Computed volume per atom, band gap and density across crystals that contain lanthanum

The values below are volume per atom, band gap and density of 9 crystals that contain lanthanum, computed with LAK as implemented in VASP. Mean atomic masses are taken from the formulas, while all other values are calculated.

<table>
<tr><th>crystal</th><th>structure</th><th>volume per atom (Å³)</th><th>band gap (eV)</th><th>density (g/cm³)</th><th>mean atomic mass (u)</th></tr>
<tr><td>KLaO2</td><td>R-3m</td><td>18.9</td><td>4.259</td><td>4.61</td><td>52.50</td></tr>
<tr><td>NaLaO2</td><td>R-3m</td><td>16.3</td><td>4.737</td><td>4.93</td><td>48.47</td></tr>
<tr><td>NaLaZr2O6</td><td>P4/mmm</td><td>14.2</td><td>3.811</td><td>5.14</td><td>44.03</td></tr>
<tr><td>KLaZrTiO6</td><td>F-43m</td><td>13.3</td><td>2.899</td><td>5.17</td><td>41.31</td></tr>
<tr><td>LiLaHfTiO6</td><td>F-43m</td><td>12.7</td><td>3.061</td><td>6.10</td><td>46.82</td></tr>
<tr><td>NaLaHfTiO6</td><td>F-43m</td><td>12.8</td><td>3.048</td><td>6.27</td><td>48.43</td></tr>
<tr><td>KLaHfTiO6</td><td>F-43m</td><td>13.1</td><td>2.990</td><td>6.36</td><td>50.04</td></tr>
<tr><td>Ba2LaTaO6</td><td>P4/mmm</td><td>17.1</td><td>0.000</td><td>6.69</td><td>69.05</td></tr>
<tr><td>LaPd2Si2</td><td>I4/mmm</td><td>19.0</td><td>0.000</td><td>7.15</td><td>81.58</td></tr>
</table>

Of all entries, LaPd2Si2 has the largest volume per atom, 19.0 Å³, and LiLaHfTiO6 the smallest, 12.7 Å³. In this table, mean atomic mass and volume per atom tend to rise together. LiLaHfTiO6 has a higher mean atomic mass than KLaZrTiO6 (46.82 u against 41.31 u), yet its volume per atom is smaller: 12.7 Å³ against 13.3 Å³. Almost the same mean atomic mass (48.47 u for NaLaO2, 48.43 u for NaLaHfTiO6) goes with a clearly different volume per atom (16.3 Å³ against 12.8 Å³).